## Calculated volume per atom and maximum zone-centre phonon frequency without LO shift of crystals that contain niobium

Calculations with MACE-MPA-0 in MACE were carried out for 11 crystals that contain niobium, and the resulting volume per atom and maximum zone-centre phonon frequency without LO shift are tabulated below. No calculation is needed for the mean atomic mass, which is determined by the formula of each crystal.

| crystal | mean atomic mass (u) | volume per atom (Å³) | max. phonon at Γ, no LO shift (cm⁻¹) |
|---|---|---|---|
| Nb2Se5 (Pbam) | 83.0 | 29.761 | 234.91 |
| Ta3Nb3Pb2 (Pmm2) | 154.5 | 19.119 | 152.26 |
| NbCoPb (half-Heusler) | 119.7 | 18.841 | 230.07 |
| TiNbGe2 (Cmmm) | 71.5 | 16.559 | 253.90 |
| Nb4AlCdC2 (P-6m2) | 66.9 | 15.492 | 524.83 |
| ZrNbN (P3m1) | 66.0 | 14.765 | 466.36 |
| CsLiNb2O6 (R3m) | 42.2 | 14.437 | 830.11 |
| YNbO4 (P-42_1m) | 41.0 | 13.642 | 767.83 |
| HfNb2SnO8 (P-4m2) | 50.9 | 11.812 | 637.44 |
| Nb2CO (R-3m) | 53.5 | 11.562 | 439.64 |
| NbAlSiGeO8 (I-4m2) | 29.0 | 10.521 | 956.70 |

Of the crystals listed, NbAlSiGeO8 has the highest maximum zone-centre phonon frequency without LO shift (956.70 cm⁻¹), while Ta3Nb3Pb2 has the lowest maximum zone-centre phonon frequency without LO shift (152.26 cm⁻¹). On the whole, a higher mean atomic mass is accompanied by a lower maximum zone-centre phonon frequency without LO shift, though some exceptions occur. If Nb4AlCdC2 is compared with Nb2CO, the tendency is seen to be reversed. The mean atomic mass of Nb4AlCdC2 (66.9 u) is higher than that of Nb2CO (53.5 u), whereas its maximum zone-centre phonon frequency without LO shift (524.83 cm⁻¹) is higher than that of Nb2CO (439.64 cm⁻¹). Averaged over the 5 crystals that contain oxygen, the maximum zone-centre phonon frequency without LO shift comes to 726.34 cm⁻¹, against 310.39 cm⁻¹ for the crystals that do not.